Computed defect formation energy, outward shift of the neighbours and maximum shift of a host atom of silicon vacancies in crystals that contain germanium

For 10 silicon vacancies in crystals that contain germanium, the table gives the defect formation energy, outward shift of the neighbours and maximum shift of a host atom. The values come from calculations with MACE-MPA-0, carried out in MACE 0.3.16.

```
crystal     crystal structure                                                     defect  defect formation energy (eV)  mean outward shift of neighbours (Å)  max. shift of a host atom (Å)
TiSi2GeO8                Immm                               Si vacancy, cell of 35 atoms                          13.2                                  0.16                            0.3
HfTiSi2Ge2               F222                               Si vacancy, cell of 35 atoms                           1.6                                  0.00                            0.1
W3Si4Ge2                 Fmm2  Si vacancy (next to 2 Ge, 3 Si and 5 W), cell of 26 atoms                           1.6                                 -0.01                            0.2
Si2GeSn                 P-6m2                Si vacancy (next to 4 Si), cell of 31 atoms                           2.7                                 -0.16                            0.3
Si2Ge                      Cm                 Si vacancy (site 8 of 8), cell of 35 atoms                           2.4                                 -0.23                            0.4
Si3Ge2                   Imm2                 Si vacancy (site 1 of 6), cell of 29 atoms                           2.8                                 -0.25                            0.3
Si3Ge5                   P3m1                 Si vacancy (site 1 of 3), cell of 31 atoms                           1.9                                 -0.25                            0.4
SiGe3                   P-6m2                               Si vacancy, cell of 31 atoms                           1.9                                 -0.26                            0.5
SiGe4                    C2/m                               Si vacancy, cell of 29 atoms                           1.8                                 -0.31                            0.4
Si4GePb                  P3m1                 Si vacancy (site 2 of 4), cell of 23 atoms                          -0.3                                 -0.58                            2.1
```

On the whole, the crystals with the larger maximum shift of a host atom are those with the smaller outward shift of the neighbours. One exception is the Si vacancy in TiSi2GeO8. Its maximum shift of a host atom of 0.3 Å exceeds the 0.2 Å of the Si vacancy in W3Si4Ge2, but its outward shift of the neighbours (0.16 Å) is larger than that of the Si vacancy in W3Si4Ge2 (-0.01 Å). Of all crystals in the table, the Si vacancy in TiSi2GeO8 has the largest outward shift of the neighbours, at 0.16 Å. The smallest outward shift of the neighbours belongs to the Si vacancy in Si4GePb, at -0.58 Å. All defects considered here carry no charge. Their energies are given for exchange of atoms with the pure elements.